# Calculated density, formation energy and mean nearest-neighbour distance of crystals that contain tantalum

The table below lists the density, formation energy and mean nearest-neighbour distance of 10 crystals that contain tantalum, as calculated with PET-MAD-S 1.6 in UPET. The mean atomic mass in the table is not a result of the calculations. It follows directly from the chemical formula.

| crystal | structure | density (g/cm³) | formation energy (eV/atom) | mean atomic mass (u) | mean nearest-neighbour distance (Å) |
|---|---|---|---|---|---|
| TiTaAl4 | Amm2 | 5.926 | -0.39 | 56.1 | 2.717 |
| Ta3Sn | Pm-3n | 14.904 | -0.08 | 165.4 | 2.719 |
| Ta3SiGe4 | P-43m | 7.439 | 0.87 | 107.7 | 2.460 |
| Ta2W3 | Fmmm | 18.199 | -0.05 | 182.7 | 2.761 |
| TiTa3C3 | R3m | 12.379 | -0.80 | 89.5 | 2.166 |
| Hf2TaVSi4 | Pmmm | 9.147 | -0.28 | 87.7 | 2.568 |
| Ba2YTaF12 | C222 | 5.191 | -4.08 | 48.3 | 2.139 |
| TaW2Mo | Pmmm | 16.382 | -0.09 | 161.1 | 2.762 |
| Ti2TaNbN4 | Cmmm | 8.700 | -1.55 | 53.2 | 2.145 |
| Ti2Ta2Si3Ge | Pm | 8.113 | -0.38 | 76.8 | 2.556 |

Of the crystals in the table, TaW2Mo has the largest mean nearest-neighbour distance, at 2.762 Å, and Ba2YTaF12 the smallest, at 2.139 Å. On the whole, crystals with a higher mean atomic mass also have a larger mean nearest-neighbour distance. Consider, as a counterexample, Ta3SiGe4 and TiTaAl4. The mean atomic mass is 107.7 u for Ta3SiGe4 and 56.1 u for TiTaAl4, whereas the mean nearest-neighbour distance is 2.460 Å and 2.717 Å, so the mean nearest-neighbour distance of Ta3SiGe4 is smaller despite its higher mean atomic mass. TiTa3C3 and Ti2Ta2Si3Ge provide another counterexample. With 89.5 u against 76.8 u, TiTa3C3 has the higher mean atomic mass of the two, but its mean nearest-neighbour distance, 2.166 Å, is smaller than the value of 2.556 Å for Ti2Ta2Si3Ge.